Density of states near the Fermi level and surface energy for a set of films with (11-20) faces

Below are the density of states near the Fermi level and surface energy of 9 films with (11-20) faces. All values come from calculations with PBE in Quantum ESPRESSO 7.5.

| crystal | crystal structure | film | DOS within 0.2 eV of the Fermi level (states/eV per atom) | surface energy (J/m²) |
|---|---|---|---|---|
| ScAuGe(11-20) | P6_3mc | 4.4 Å | 0.4 | 1.13 |
| HfMoN2(11-20) | P-6m2 | 4.5 Å | 0.6 | 1.47 |
| AlNiCu2(11-20) | P3m1 | 5.3 Å | 0.6 | 1.47 |
| InAg(11-20) | P3m1 | 9.8 Å | 0.3 | 0.39 |
| Si2GeC(11-20) | R3m | 6.9 Å | 0.3 | 0.55 |
| FeNi(11-20) | WC type | 7.6 Å | 1.1 | 2.22 |
| Rh(11-20) | hcp | 8.2 Å | 1.6 | 2.35 |
| ZrTi3N4(11-20) | R-3m | 6.1 Å | 0.5 | 2.56 |
| SiGe2C(11-20) | P3m1 | 5.4 Å | 0.6 | 0.83 |

As a tendency, a higher density of states near the Fermi level goes with a higher surface energy. A few crystals may depart from it. Not every pair follows the tendency. HfMoN2(11-20) has the higher density of states near the Fermi level (0.6 states/eV per atom, compared with 0.5 states/eV per atom for ZrTi3N4(11-20)), yet its surface energy is lower (1.47 J/m², compared with 2.56 J/m²).